Computed lattice parameter c and volume per atom of crystals of space group I4/mcm

The lattice parameter c and volume per atom shown here were obtained from EAM calculations in LAMMPS 22 Jul 2025 for 9 crystals of space group I4/mcm. The mean atomic mass was not calculated in the runs. It was worked out from the chemical formula.

```
crystal	c (Å)	volume per atom (Å³)	mean atomic mass (u)
Zr2Al	5.1535	21.36	69.8
Co2Cu	4.5954	12.09	60.5
CuPt2	4.7057	13.69	151.2
NiMo2	4.9023	14.19	83.5
Ta2Co	4.9568	15.73	140.3
Zr2Ni	5.1765	17.78	80.4
CoMo2	4.9264	14.32	83.6
Ta2Ag	5.3192	18.37	156.6
Ta2Ni	4.9164	15.43	140.2
```

When the crystals were compared, those with a larger volume per atom mostly also had a larger lattice parameter c. An exception to this was Zr2Al: its volume per atom (21.36 Å³) was larger than that of Zr2Ni (17.78 Å³), but its lattice parameter c (5.1535 Å) was smaller than that of Zr2Ni (5.1765 Å). Zr2Al had the largest volume per atom of all the crystals, 21.36 Å³, whereas the volume per atom of Co2Cu was the smallest, 12.09 Å³.